## Effective hole mass and band gap for a set of crystals that contain silicon

For 10 crystals that contain silicon I computed the effective hole mass and band gap with mBJ in VASP 6.6.1, and the results are collected in the table below. Before these calculations, all structures had been relaxed with PBEsol.

```
crystal     structure  hole mass (mₑ)  band gap (eV)
ScTaSiGeO8      I-4m2           3.673           5.25
ScInSi2O7        C2/c           3.443           5.80
SiGeO4          I-4m2           2.829           5.05
SiGePb2O8        Cmm2           2.471           0.82
SiCO4            Cmmm           1.918           3.26
SnSiO4         I4_1md           1.652           4.14
SiGe3O8           R-3           1.545           3.23
TiSi2C3          P3m1           0.825           1.61
ZrSiC2         P6_3mc           0.349           1.20
Si5Ge6Sn           Cm           0.182           0.88
```

Of all the entries, ScTaSiGeO8 shows the largest effective hole mass (3.673 mₑ) and Si5Ge6Sn the smallest (0.182 mₑ). As a rough rule in this table, the effective hole mass is larger for crystals whose band gap is larger, although not every pair follows it. One pair that goes against the trend is SiGe3O8 and SiGePb2O8. The band gap is 3.23 eV for SiGe3O8 and 0.82 eV for SiGePb2O8, while the effective hole mass is 1.545 mₑ and 2.471 mₑ, so the effective hole mass of SiGe3O8 is smaller despite its larger band gap.